### Survey of crystals of space group P-6m2: volume per atom and Young's modulus

This table gives calculated volume per atom and Young's modulus for 6 crystals of space group P-6m2. The method is WC, and the program is SIESTA 5.4.2.

```
crystal    volume per atom (Å³)  Young's modulus (GPa)
Zn3Au                     14.79                 119.86
BaSrO2                    18.19                 111.48
Y2Be3As4                  21.21                  87.54
SiGe                      21.72                 130.06
LaYBe3As4                 22.34                  86.37
InAu2Sn                   22.41                  40.04
```

- Crystals with a larger volume per atom mostly have a lower Young's modulus.
- The tendency does not hold for SiGe and BaSrO2. The volume per atom of SiGe is larger (21.72 Å³ against 18.19 Å³), but its Young's modulus is higher (130.06 GPa against 111.48 GPa).
- With almost equal volumes per atom (22.34 Å³ and 22.41 Å³), LaYBe3As4 and InAu2Sn still differ clearly in Young's modulus, at 86.37 GPa and 40.04 GPa.